# Gap between filled and empty levels, defect formation energy and outward shift of the neighbours in a set of point defects in crystals that contain zirconium

Calculations with PBE+D3(BJ), performed in VASP, provide the gap between filled and empty levels, defect formation energy and outward shift of the neighbours of the 10 point defects in crystals that contain zirconium tabulated below.

<table>
<tr><th>crystal</th><th>crystal structure</th><th>defect</th><th>gap between filled and empty levels (eV)</th><th>defect formation energy (eV)</th><th>mean outward shift of neighbours (Å)</th></tr>
<tr><td>ZrHf3Se2S6</td><td>Cm</td><td>S-on-Se antisite (site 2 of 2), cell of 24 atoms</td><td>0.57</td><td>-0.57</td><td>-0.03</td></tr>
<tr><td>ZrHf2Se6</td><td>P-3m1</td><td>Hf-on-Zr antisite, cell of 36 atoms</td><td>0.15</td><td>0.02</td><td>-0.02</td></tr>
<tr><td>ZrNCl</td><td>R-3m</td><td>Cl vacancy, cell of 23 atoms</td><td>0.00</td><td>3.75</td><td>-0.01</td></tr>
<tr><td>ZrSnSeS3</td><td>P3m1</td><td>S vacancy (site 3 of 3), cell of 23 atoms</td><td>0.45</td><td>1.83</td><td>0.01</td></tr>
<tr><td>ZrSe2</td><td>CdI2 type</td><td>Zr vacancy, cell of 26 atoms</td><td>0.43</td><td>5.73</td><td>0.02</td></tr>
<tr><td>ZrHfSeS3</td><td>P3m1</td><td>Se-on-S antisite (site 3 of 3), cell of 24 atoms</td><td>0.44</td><td>0.54</td><td>0.03</td></tr>
<tr><td>ZrSn4S10</td><td>P-3m1</td><td>S vacancy (site 3 of 5), cell of 44 atoms</td><td>0.67</td><td>1.70</td><td>0.05</td></tr>
<tr><td>CeZrS2O2</td><td>R3m</td><td>Ce vacancy, cell of 23 atoms</td><td>0.78</td><td>6.71</td><td>0.14</td></tr>
<tr><td>ZrHfSe3S</td><td>P3m1</td><td>Zr vacancy, cell of 23 atoms</td><td>0.47</td><td>6.50</td><td>0.17</td></tr>
<tr><td>ZrO2</td><td>CdI2 type</td><td>Zr vacancy, cell of 26 atoms</td><td>0.00</td><td>4.15</td><td>0.39</td></tr>
</table>

The crystals the Zr vacancy in ZrO2 and the S-on-Se antisite in ZrHf3Se2S6 mark the two ends of the range in outward shift of the neighbours, with 0.39 Å and -0.03 Å, respectively. Crystals with a larger outward shift of the neighbours tend to have a higher defect formation energy as well, although the relation is not strict. The trend does not hold for all pairs. The outward shift of the neighbours of the Se-on-S antisite in ZrHfSeS3 is larger than that of the Cl vacancy in ZrNCl (0.03 Å against -0.01 Å), but its defect formation energy is lower (0.54 eV against 3.75 eV). Each defect is taken as neutral. The energies assume that atoms are exchanged with the pure elements.